Results for point defects in crystals that contain selenium: substitution energy and distance to the site's neighbours

Here are the substitution energy and distance to the site's neighbours of 10 point defects in crystals that contain selenium. None of these values is taken from experiment: each comes from my own LDA calculation in GPAW.

```
crystal     crystal structure                            defect  substitution energy (eV)  mean distance to neighbours (Å)
HfSeS                       –  I-doped, sheet, cell of 27 atoms                    -0.101                             2.95
ZnCdSeS                  P3m1        In-doped, cell of 36 atoms                     1.052                             2.56
GeSe                        –  C-doped, sheet, cell of 32 atoms                     3.539                             1.99
GaCuSe2                 I-42d        Cd-doped, cell of 32 atoms                     0.615                             2.56
Mg3SeS2                 P-3m1        Te-doped, cell of 24 atoms                     1.419                             2.76
AlCuSe2                 I-42d        Be-doped, cell of 32 atoms                     0.775                             2.23
Ge2SnTe2Se               P3m1        Sb-doped, cell of 24 atoms                     0.620                             3.04
CdSe              zinc blende         P-doped, cell of 32 atoms                     1.868                             2.45
Zn4SeS3                  P3m1         P-doped, cell of 32 atoms                     2.363                             2.27
InMo3Se3               P6_3/m        Ga-doped, cell of 28 atoms                     0.276                             3.30
```

Among these crystals, the distance to the site's neighbours of Ga-doped InMo3Se3 is largest, at 3.30 Å, while that of C-doped GeSe is smallest, at 1.99 Å. Crystals with a larger distance to the site's neighbours mostly have a lower substitution energy.

One counterexample is Te-doped Mg3SeS2 compared with Be-doped AlCuSe2. Its distance to the site's neighbours is larger (2.76 Å versus 2.23 Å), while its substitution energy is higher (1.419 eV versus 0.775 eV). Nearly the same distance to the site's neighbours does not mean the same substitution energy here: Be-doped AlCuSe2 has 2.23 Å and 0.775 eV, P-doped Zn4SeS3 has 2.27 Å and 2.363 eV. For these neutral defects, the energies assume that atoms are exchanged with the pure elements.